The table below lists the maximum atomic spin moment, density of states near the Fermi level and substitution energy of 10 point defects in crystals that contain iron, calculated with PBE in Quantum ESPRESSO 7.5.

\begin{tabular}{lrrrrr}
\hline
crystal & crystal structure & defect & max. spin moment of an atom (μB) & DOS within 0.4 eV of the Fermi level (states/eV per atom) & substitution energy (eV) \\
\hline
Li2Fe2AsP & P4mm & C-doped, cell of 24 atoms & 0.9 & 0.52 & 1.8 \\
FeNiB2 & Amm2 & Al-doped, cell of 24 atoms & 1.2 & 0.48 & 0.9 \\
Fe & I4/mmm & Cu-doped, cell of 32 atoms & 1.8 & 1.30 & 0.7 \\
HfFe2 & cubic Laves & Mn-doped, cell of 24 atoms & 2.0 & 0.77 & 0.2 \\
VFeCoGe & F-43m & Ta-doped, cell of 32 atoms & 1.1 & 0.68 & 0.2 \\
FeCo & R-3m & Rh-doped, cell of 32 atoms & 2.6 & 1.14 & -0.1 \\
TiFeSb & half-Heusler & Zr-doped, cell of 24 atoms & 1.4 & 0.85 & -0.1 \\
ScFe2 & cubic Laves & Zr-doped, cell of 24 atoms & 1.9 & 0.78 & -0.2 \\
Fe7Co & Im-3m & Pt-doped, cell of 32 atoms & 2.6 & 0.73 & -0.3 \\
SrFeCO2 & P4/mmm & Cr-doped, cell of 30 atoms & 2.2 & 0.39 & -1.4 \\
\hline
\end{tabular}

At 1.8 eV, the substitution energy of C-doped Li2Fe2AsP is the highest in the set. At the other end, Cr-doped SrFeCO2 has a substitution energy of -1.4 eV. The maximum atomic spin moment and the substitution energy broadly move in opposite directions: crystals with a larger maximum atomic spin moment mostly show a lower substitution energy. Compare Mn-doped HfFe2 with Zr-doped TiFeSb: the former has the larger maximum atomic spin moment, at 2.0 μB against 1.4 μB, but its substitution energy of 0.2 eV is higher than the -0.1 eV of Zr-doped TiFeSb.

Each defect is neutral, and its energy assumes that atoms are exchanged with the pure elements.